**Crystals of space group P-1 that contain oxygen: shear modulus and lattice parameter b**

We list 9 crystals of space group P-1 that contain oxygen in the table below. Each row shows the shear modulus and lattice parameter b of one crystal. These values were computed with PBEsol in VASP 6.6.1.

```
crystal    shear modulus (GPa)  b (Å)
CsKTl2O2                  10.9  7.366
ZrSi2GeO8                138.4  5.222
HfSi2GeO8                145.8  5.216
K2AgAuO4                  25.3  5.571
Ti2GeSnO8                107.5  5.475
SiGe2SnO8                131.2  5.305
TiSi2GeO8                155.1  5.152
ScTaO4                    96.7  5.113
Si2GeSnO8                147.1  5.207
```

Among these crystals, the shear modulus is highest for TiSi2GeO8 (155.1 GPa). It is lowest for CsKTl2O2 (10.9 GPa). As a rule, a larger lattice parameter b goes with a lower shear modulus in this table. ZrSi2GeO8 and ScTaO4 form an exception. ZrSi2GeO8 has the larger lattice parameter b of the two, with 5.222 Å against 5.113 Å. Its shear modulus, however, is higher, with 138.4 GPa against 96.7 GPa. Compare TiSi2GeO8 with ScTaO4. Their lattice parameter b is close, at 5.152 Å and 5.113 Å. Their shear modulus is clearly different, at 155.1 GPa and 96.7 GPa.